Calculated values of mean nearest-neighbour distance and density are given below for 19 crystals that contain platinum. All calculations were performed with PBEsol in VASP 6.6.1.

| crystal | structure | mean nearest-neighbour distance (Å) | density (g/cm³) |
|---|---|---|---|
| CoNi4Cu2Pt | P3m1 | 2.456 | 11.15 |
| Ta5Pt2W | P-4m2 | 2.620 | 18.39 |
| La2Al3Ga3Pd3Pt | P3m1 | 2.696 | 8.28 |
| KEuPt2As2 | P-3m1 | 2.726 | 8.57 |
| Co3Pd2PtO6 | C2/m | 1.909 | 9.35 |
| NbPt6Mo | P-6m2 | 2.718 | 18.58 |
| NiCu8Pt3 | I-4m2 | 2.575 | 12.97 |
| TiNi3PtSi | P3m1 | 2.393 | 9.99 |
| NiPt6IrSi8 | Cm | 2.387 | 11.85 |
| FePt3 | R-3m | 2.633 | 18.63 |
| Zn2Al2Pd5Pt7 | I-42m | 2.718 | 15.01 |
| TiNbAl3PtRu4 | Amm2 | 2.554 | 9.67 |
| BaSrAl2Pt2 | Pmm2 | 2.783 | 7.26 |
| Pt3Te4 | R-3m | 2.638 | 11.23 |
| LiMgPt4 | P-6 | 2.718 | 15.37 |
| Ti2CoPtSi2 | P2_1/m | 2.385 | 8.28 |
| Pt3Ir5WMo7 | Pm | 2.696 | 16.98 |
| PtO2 | Pnnm | 2.004 | 11.80 |
| InPt5Si | P4/mmm | 2.542 | 16.92 |

- The density is highest for FePt3 and lowest for BaSrAl2Pt2, with values of 18.63 g/cm³ and 7.26 g/cm³ respectively.
- Across the table, the density shows no clear dependence on the mean nearest-neighbour distance.
- Values of density of 18.63 g/cm³ for FePt3 and 11.23 g/cm³ for Pt3Te4 are found, despite nearly equal values of mean nearest-neighbour distance of 2.633 Å and 2.638 Å.
- A mean density of 9.31 g/cm³ is found for the 3 crystals that contain titanium. For the others, the mean is 13.27 g/cm³.